## Calculated minimum optical phonon frequency, maximum zone-centre phonon frequency without LO shift and density for crystals of space group I-4m2 that contain phosphorus

Calculations with MACE-MPA-0 in MACE give the minimum optical phonon frequency, maximum zone-centre phonon frequency without LO shift and density of the 19 crystals of space group I-4m2 that contain phosphorus shown in the table.

| crystal | min. optical phonon at Γ (cm⁻¹) | max. phonon at Γ, no LO shift (cm⁻¹) | density (g/cm³) |
|---|---|---|---|
| LuCoCuP2 | 99.13 | 358.8 | 8.618 |
| GaIn2Bi2P | 39.68 | 257.6 | 6.338 |
| BaNiCuP2 | 78.28 | 273.8 | 5.546 |
| GaIn2Sb2P | 51.31 | 282.9 | 5.186 |
| In3As2P | 56.18 | 293.3 | 5.079 |
| GaIn2As2P | 65.17 | 305.1 | 4.976 |
| CaNiCuP2 | 81.92 | 313.5 | 4.955 |
| GeP2Se4 | −236.68 | 211.3 | 4.896 |
| In5As2P3 | 47.71 | 313.4 | 4.879 |
| In5AsP4 | 50.18 | 317.3 | 4.710 |
| ZnNiPCl | 29.64 | 351.0 | 4.631 |
| AlGa4As4P | 61.36 | 344.0 | 4.591 |
| AlIn2AsP2 | 61.17 | 378.2 | 4.301 |
| Ga2CuPS2 | 70.57 | 334.6 | 4.155 |
| CaLiNiP2 | 128.77 | 460.1 | 3.639 |
| MgNiPCl | −91.75 | 418.1 | 3.384 |
| MgCoPCl | −109.20 | 386.2 | 3.324 |
| Al2InP3 | 90.74 | 427.1 | 3.215 |
| Al3AsP2 | 116.07 | 427.5 | 2.804 |

A higher maximum zone-centre phonon frequency without LO shift mostly goes with a lower density in this table. The trend does not hold for every pair. LuCoCuP2 has the higher maximum zone-centre phonon frequency without LO shift (358.8 cm⁻¹ against 211.3 cm⁻¹), yet its density is higher than that of GeP2Se4 (8.618 g/cm³ against 4.896 g/cm³). At one end of the maximum zone-centre phonon frequency without LO shift range stands CaLiNiP2 with 460.1 cm⁻¹. At the other end stands GeP2Se4 with 211.3 cm⁻¹.

A phonon frequency reported as negative in the table is an imaginary frequency. We conclude that the structure cannot be stable in the form considered.